Below are the formation energy and Young's modulus of 12 crystals of space group Cmmm. All values come from PET-OMat-S calculations run in UPET.

| crystal | formation energy (eV/atom) | Young's modulus (GPa) |
|---|---|---|
| Y3HfN4 | -1.8270 | 322 |
| Li2FeCl4 | -1.4999 | 33 |
| Al2GaPtRu2 | -0.7094 | 251 |
| Al8Ni5Cu2Ru | -0.5552 | 171 |
| NbV3C4 | -0.4389 | 457 |
| Zr2ZnInNi | -0.4160 | 139 |
| TaNbGa6 | -0.2280 | 194 |
| Mn2InB2 | -0.1897 | 169 |
| AlIn3Ni2 | -0.1697 | 87 |
| Co2NiPt3 | -0.0988 | 243 |
| NbCo2Mo | 0.0043 | 201 |
| Co2NiRu3 | 0.1752 | 318 |

The highest Young's modulus in the table belongs to NbV3C4, at 457 GPa, and the lowest to Li2FeCl4, at 33 GPa. Sorting the crystals by formation energy reveals no clear pattern in the Young's modulus. Averaged over the 3 crystals that contain indium, the Young's modulus is 132 GPa. For the rest it is 243 GPa.